### Mean nearest-neighbour distance and surface energy in films that contain copper

Below are 17 films that contain copper. For each, the mean nearest-neighbour distance and surface energy are given. The values come from PBEsol calculations in VASP 6.6.1.

| crystal | crystal structure | film | mean nearest-neighbour distance (Å) | surface energy (J/m²) |
|---|---|---|---|---|
| CuAuSn8(010) | C222 | 5.8 Å | 2.7209 | 0.40 |
| CuAuSnBi(11-20) | P3m1 | 8.7 Å | 2.6576 | 0.71 |
| Al3Cu2(001) | Immm | 13.9 Å | 2.6269 | 1.01 |
| Cu3Pt(111) | Cu3Au type | 6.4 Å | 2.5580 | 1.71 |
| CoCuSn(11-20) | P6_3/mmc | 6.4 Å | 2.5570 | 1.14 |
| Al2CuRu(110) | P4/mmm | 6.4 Å | 2.5479 | 1.86 |
| Mg2Cu(010) | Fddd | 4.5 Å | 2.5279 | 1.05 |
| BaCu2AsP(100) | I4mm | 4.1 Å | 2.4401 | 0.79 |
| Al6CoCu2Ag(11-20) | P3m1 | 8.3 Å | 2.4243 | 1.35 |
| ZnNi2Cu(110) | Heusler | 6.0 Å | 2.4042 | 2.01 |
| NiCu2(100) | Immm | 3.7 Å | 2.3866 | 2.19 |
| KCu3S2(100) | C2/m | 13.2 Å | 2.3430 | 0.50 |
| Cu2GeSe3(100) | Imm2 | 4.0 Å | 2.3169 | 0.35 |
| Cu2AsBr(11-20) | P3m1 | 7.1 Å | 2.3091 | 0.01 |
| Ca2CuO3(010) | Immm | 7.6 Å | 2.0280 | 1.16 |
| AlIn2Cu3O6(100) | C2/m | 10.1 Å | 1.8825 | 1.24 |
| Cu2NCl(100) | C2 | 9.5 Å | 1.8820 | 0.69 |

In this table the mean nearest-neighbour distance and the surface energy show no clear relation. The largest mean nearest-neighbour distance belongs to CuAuSn8(010), at 2.7209 Å. The smallest mean nearest-neighbour distance belongs to Cu2NCl(100), at 1.8820 Å.